**Films with (001) faces and their computed ionisation energy, electron affinity and band gap**

Below are ionisation energy, electron affinity and band gap of 6 films with (001) faces. They come from BLYP calculations run in VASP. The crystal structures were relaxed beforehand with PBEsol.

| crystal | crystal structure | film | ionisation energy (eV) | electron affinity (eV) | band gap (eV) |
|---|---|---|---|---|---|
| BiAsO4(001) | I4_1/a | 5.8 Å | 7.08 | 4.4 | 2.717 |
| ZrGeO4(001) | I4_1/a | 5.3 Å | 7.26 | 3.6 | 3.660 |
| InI(001) | Cmcm | 11.7 Å | 4.91 | 3.3 | 1.592 |
| BiVO4(001) | I4_1/a | 11.6 Å | 7.03 | 4.9 | 2.137 |
| Sc2GaN3(001) | I4/mmm | 6.6 Å | 3.19 | 2.1 | 1.041 |
| YNbO4(001) | P2/c | 10.5 Å | 7.06 | 3.6 | 3.501 |

ZrGeO4(001) has the highest ionisation energy in the table, at 7.26 eV. Sc2GaN3(001) has the lowest, at 3.19 eV. On the whole, the band gap follows the ionisation energy upward. One exception involves BiAsO4(001) and YNbO4(001). Of the two, BiAsO4(001) has the higher ionisation energy, 7.08 eV to 7.06 eV. Its band gap, at 2.717 eV, is smaller than the 3.501 eV of YNbO4(001). BiVO4(001) and YNbO4(001) have nearly the same ionisation energy, 7.03 eV and 7.06 eV. Their band gap differs clearly: 2.137 eV against 3.501 eV.